Listed are 8 crystals of space group P4/mmm with their shear modulus, mean nearest-neighbour distance and Poisson's ratio, as calculated with SevenNet-l3i5 in SevenNet.

```
crystal    shear modulus (GPa)  mean nearest-neighbour distance (Å)  Poisson's ratio
Sr2SiGeO6               115.49                                2.015             0.24
NbSeF2                   39.90                                2.183             0.32
Ba2ZrTiO6                92.43                                2.209             0.25
NbSe2F                   22.84                                2.303             0.36
FeCoNi6                  84.89                                2.481             0.32
FeGe2                    23.04                                2.482             0.41
Hg4Te2SeS                13.70                                2.885             0.37
CaSnPb2                   7.53                                3.470             0.41
```

Among these crystals the mean nearest-neighbour distance is largest for CaSnPb2 (3.470 Å) and smallest for Sr2SiGeO6 (2.015 Å). Mean nearest-neighbour distance and Poisson's ratio tend to rise together, a larger mean nearest-neighbour distance mostly going with a higher Poisson's ratio.

Although the mean nearest-neighbour distance of Ba2ZrTiO6 is larger than that of NbSeF2 (2.209 Å against 2.183 Å), its Poisson's ratio is lower (0.25 against 0.32). The mean nearest-neighbour distance of NbSeF2 (2.183 Å) is close to that of Ba2ZrTiO6 (2.209 Å), while the Poisson's ratio is 0.32 and 0.25 respectively.